Band gap and surface energy for a set of films with (010) faces

In the table below are the band gap and surface energy of 11 films with (010) faces. These values were not taken from elsewhere but calculated by us with PBEsol in Quantum ESPRESSO.

| crystal | crystal structure | film | band gap (eV) | surface energy (J/m²) |
|---|---|---|---|---|
| Ir2Se3(010) | Pbcn | 6.3 Å | 0.000 | 1.2 |
| NbGaO4(010) | Cmmm | 13.4 Å | 1.904 | 0.3 |
| CoNiSiGe(010) | Pmc2_1 | 11.7 Å | 0.000 | 2.2 |
| Ni2Ge(010) | Pnma | 5.7 Å | 0.000 | 1.8 |
| Mg2SnO4(010) | Pbam | 9.8 Å | 3.064 | 1.1 |
| Al2GaAs2P(010) | Imm2 | 5.9 Å | 0.356 | 0.9 |
| BaTiAg2Se4(010) | I222 | 3.7 Å | 1.445 | 0.3 |
| MgZn2Te2Se(010) | Imm2 | 6.4 Å | 1.429 | 0.4 |
| WMo4(010) | Fmmm | 4.4 Å | 0.000 | 3.1 |
| BaSrI2F2(010) | P2_1/m | 6.8 Å | 4.036 | 0.3 |
| Ga3In2As3P2(010) | Imm2 | 6.1 Å | 0.000 | 0.7 |

In most cases, the crystals whose surface energy is higher are those whose band gap is smaller. The comparison between Mg2SnO4(010) and MgZn2Te2Se(010) runs the other way. Although the surface energy of Mg2SnO4(010) is higher, at 1.1 J/m² against 0.4 J/m², its band gap is larger, at 3.064 eV against 1.429 eV.